For 10 films that contain nickel I calculated the density of states near the Fermi level and work function with RPBE, using VASP 6.6.1. The results are in the table. The structures were relaxed beforehand with PBE, not with the method used here.

```
crystal	crystal structure	film	DOS within 0.2 eV of the Fermi level (states/eV per atom)	work function (eV)
Ni2SiGe(110)	Pmm2	9.1 Å	0.3	4.53
HfNi2Si2(100)	I4/mmm	3.8 Å	0.6	4.30
CoNiGe2(010)	Pmn2_1	21.3 Å	0.6	4.51
LaNiBN(001)	P4/nmm	7.5 Å	0.6	1.96
NiPtSi2(100)	Pmn2_1	3.5 Å	0.6	4.46
LaNiSi(100)	I4_1md	10.5 Å	0.8	3.25
TiNiSiGe(100)	Pmn2_1	5.8 Å	0.8	4.33
HfCoNiSi2(100)	I-4m2	7.5 Å	0.8	4.32
Ni3S2(0001)	R32	9.5 Å	0.9	5.14
NiPd(11-20)	WC type	8.1 Å	1.6	4.48
```

There is no clear tendency linking work function and density of states near the Fermi level among these entries. Of all entries, Ni3S2(0001) comes out with the largest work function (5.14 eV). The smallest work function is that of LaNiBN(001), at 1.96 eV.